Computed lattice parameter a and density of crystals of space group P6_222

This table holds calculated lattice parameter a and density for 11 crystals of space group P6_222. The calculations used PBE and were run in SIESTA. I did not calculate the mean atomic mass. It comes directly from the chemical formula.

```
crystal   a (Å)  mean atomic mass (u)  density (g/cm³)
SnO2     5.9818                    50            3.604
TiO2     5.7380                    27            2.209
NbPb2    5.6876                   169           11.663
LaPt2B   5.5679                   135           12.460
GeO2     5.4084                    35            3.420
SiO2     5.1029                    20            2.374
NbGa2    5.0699                    77            7.506
NbGe2    5.0301                    79            7.901
NbSi2    4.8137                    50            5.589
WSi2     4.6217                    80            9.705
CO2      4.2993                    15            2.930
```

In this table, the lattice parameter a and the mean atomic mass show no clear relation. A pair with almost equal lattice parameter a is TiO2 and NbPb2, at 5.7380 Å and 5.6876 Å. Their mean atomic mass differs clearly, at 27 u and 169 u.

Of the crystals in the table, SnO2 has the largest lattice parameter a, at 5.9818 Å, and CO2 has the smallest lattice parameter a, at 4.2993 Å. I split the table into the 3 crystals that contain silicon and the others. The mean lattice parameter a is 4.8461 Å in the first group and 5.3479 Å in the second.